**Calculated maximum atomic spin moment and gap between filled and empty levels of point defects in crystals that contain sulfur**

The following table gives calculated values of maximum atomic spin moment and gap between filled and empty levels for 10 point defects in crystals that contain sulfur. All values were obtained with HSE06 in VASP. The geometries were not optimised in this step, having previously been relaxed with r2SCAN.

```
crystal    crystal structure                      defect  max. spin moment of an atom (μB)  gap between filled and empty levels (eV)
Cr2CdS4               spinel  Fe-doped, cell of 28 atoms                               3.5                                      1.96
CuCSN                    R3m                    12.5% Co                               1.9                                      1.53
PbS                rock salt  Ni-doped, cell of 32 atoms                               1.5                                      0.98
SnS2                   Fd-3m  Ru-doped, cell of 24 atoms                               1.5                                      0.82
In2S3                   R-3c  Ti-doped, cell of 40 atoms                               0.9                                      0.93
AgGaS2                 I-42d                      25% Pt                               0.6                                      1.14
CdS                 wurtzite  Ge-doped, cell of 48 atoms                               0.5                                      1.06
CdSbS2Br                C2/m                      25% Se                               0.5                                      1.20
RuS2                    Pa-3  Cl-doped, cell of 24 atoms                               0.4                                      0.36
MgCu2SiS4             Pmn2_1  Cl-doped, cell of 32 atoms                               0.3                                      1.61
```

Within this set of crystals, the maximum atomic spin moment does not appear to depend on the gap between filled and empty levels in any systematic way. Within this set, the largest gap between filled and empty levels belongs to Fe-doped Cr2CdS4 (1.96 eV), while the smallest gap between filled and empty levels is found for Cl-doped RuS2 (0.36 eV).